Here we consider 13 crystals that contain indium and report their band gap and effective hole mass, which were calculated at the r2SCAN level with VASP 6.6.1. Structural relaxation had been carried out beforehand with PBE, and these structures were used without change.

| crystal | structure | band gap (eV) | hole mass (mₑ) |
|---|---|---|---|
| ScInSi2O7 | C2 | 4.09 | 2.43 |
| ScInCdO4 | Imma | 2.33 | 2.36 |
| Sc2GaInO6 | R3 | 3.72 | 1.50 |
| GaInTeS | Pm | 1.31 | 1.43 |
| Y2GaInO6 | P-6m2 | 2.68 | 1.23 |
| InGaZnO4 | R3m | 1.56 | 1.16 |
| YInN2 | P4/nmm | 1.14 | 0.72 |
| InTlSe2 | I4/mcm | 1.11 | 0.56 |
| Sc8AlInN10 | P-1 | 0.90 | 0.48 |
| YSc2InN4 | R3m | 1.16 | 0.43 |
| Sc2AlInN4 | Pmmm | 1.28 | 0.38 |
| InB3N4 | P-6m2 | 0.37 | 0.30 |
| AlIn4P5 | R3m | 1.23 | 0.21 |

At one end of the range stands ScInSi2O7, with an effective hole mass of 2.43 mₑ, and at the other AlIn4P5, with 0.21 mₑ. On the whole, the effective hole mass is larger where the band gap is larger, although the trend is not strict. Among the departures from this tendency is AlIn4P5. Its band gap of 1.23 eV exceeds the 0.90 eV of Sc8AlInN10, whereas its effective hole mass (0.21 mₑ) is smaller than the 0.48 mₑ found for Sc8AlInN10. The 5 crystals that contain oxygen have a mean effective hole mass of 1.74 mₑ, compared with 0.56 mₑ for the rest.